PET-OMat-S calculations in UPET 0.3.1 supplied the mean nearest-neighbour distance and surface energy of the 13 films that contain tungsten in the following table.

| crystal | crystal structure | film | mean nearest-neighbour distance (Å) | surface energy (J/m²) |
|---|---|---|---|---|
| Cr2WSi6(001) | C222 | 6.4 Å | 2.4924 | 1.7 |
| TaW3(110) | Fm-3m | 6.7 Å | 2.7116 | 3.1 |
| IrWO5(010) | Amm2 | 7.8 Å | 1.8939 | 0.6 |
| WMo2Si6(001) | C222 | 13.2 Å | 2.5200 | 1.6 |
| Al2W(100) | Cmmm | 3.7 Å | 2.6413 | 1.7 |
| W2Mo(010) | Fmmm | 11.1 Å | 2.6897 | 3.1 |
| MnW(010) | Cmmm | 10.7 Å | 2.5786 | 2.8 |
| TiWO4(001) | P-42_1m | 11.6 Å | 1.9504 | 2.1 |
| MgWO4(001) | P2/c | 9.9 Å | 1.8863 | 1.2 |
| TiWSi2Ge2(110) | F222 | 8.2 Å | 2.5372 | 1.9 |
| W2MoSi6(001) | C222 | 6.6 Å | 2.5562 | 1.8 |
| NbW(100) | Cmmm | 6.4 Å | 2.6725 | 3.1 |
| Mn2WSn(110) | Heusler | 4.3 Å | 2.5324 | 1.5 |

- The mean nearest-neighbour distance and the surface energy broadly go together: crystals whose mean nearest-neighbour distance is larger mostly have a higher surface energy.
- Al2W(100) and TiWO4(001) do not fit the pattern. With 2.6413 Å, Al2W(100) has a larger mean nearest-neighbour distance than TiWO4(001) with 1.9504 Å, yet the surface energy of Al2W(100) (1.7 J/m²) is lower than that of TiWO4(001) (2.1 J/m²).
- The mean nearest-neighbour distance hardly separates Al2W(100) (2.6413 Å) from NbW(100) (2.6725 Å), yet the surface energy does, at 1.7 J/m² and 3.1 J/m².
- The 3 crystals that contain oxygen have a mean surface energy of 1.3 J/m², the remainder one of 2.2 J/m².